This data set contains 9 crystals of three elements. For each, VASP with PBEsol provides the calculated effective electron mass and volume per atom.

```
crystal   structure  electron mass (mₑ)  volume per atom (Å³)
ScAl3O6         R32                2.31                 9.342
Mg3HgF8        Pmmm                0.70                12.551
Hf3SiO8        Pmm2                0.52                10.565
Mg7ZnO8        P2/m                0.34                 9.380
GaBAs2        P-4m2                0.24                17.833
BaSnO3         Imma                0.22                14.043
MgZn5O6          Cm                0.18                11.857
Ge3Sn3N8         Pm                0.16                14.201
Ag2GeS3          Cc                0.09                21.475
```

Crystals with a larger volume per atom mostly have a smaller effective electron mass. The tendency does not hold for Mg3HgF8 and Mg7ZnO8. Although Mg3HgF8 has a larger volume per atom (12.551 Å³, against 9.380 Å³ for Mg7ZnO8), its effective electron mass of 0.70 mₑ is larger than the 0.34 mₑ of Mg7ZnO8. GaBAs2 also breaks the tendency: its volume per atom of 17.833 Å³ is larger than the 11.857 Å³ of MgZn5O6, yet its effective electron mass of 0.24 mₑ is larger than the 0.18 mₑ of MgZn5O6. The table's largest volume per atom belongs to Ag2GeS3 (21.475 Å³), its smallest to ScAl3O6 (9.342 Å³). The mean volume per atom is 11.037 Å³ among the 5 crystals that contain oxygen and 16.515 Å³ among the others.